All values in the table were calculated with PET-OMat-S using UPET. They cover the formation energy, Young's modulus and elastic constant C11 of 11 crystals that contain carbon.

```
crystal            formation energy (eV/atom)  Young's modulus (GPa)  C11 (GPa)
Cr3Al4C6 (R-3m)                          0.14                    247        320
Si14GeC (P-4m2)                          0.07                    151        182
HfSiC2 (R3m)                            -0.03                    146        272
TiSi3C4 (P-4m2)                         -0.15                    221        407
LiScC2 (P4/nmm)                         -0.34                    175        189
TaNbSiC (R3m)                           -0.41                    109        256
ZrV2C3 (I4/mmm)                         -0.47                    384        461
TaC (rock salt)                         -0.64                    452        667
Ti2MoSiC2 (P-6m2)                       -0.67                    311        347
Hf2TiC3 (I4/mmm)                        -0.91                    400        448
Ti4MoCN4 (R3m)                          -1.37                    370        471
```

TaC marks the upper end of the elastic constant C11 range with 667 GPa, and Si14GeC the lower end with 182 GPa. A higher elastic constant C11 mostly goes with a higher Young's modulus.

The trend does not hold for HfSiC2 compared with LiScC2. With an elastic constant C11 of 272 GPa against 189 GPa, HfSiC2 still has the lower Young's modulus, 146 GPa against 175 GPa. TaNbSiC and Si14GeC also depart from the trend. The elastic constant C11 of TaNbSiC is higher, 256 GPa compared with 182 GPa, but its Young's modulus of 109 GPa is lower than the 151 GPa of Si14GeC. Averaged over the 5 crystals that contain silicon, the elastic constant C11 is 293 GPa, against 426 GPa for the rest.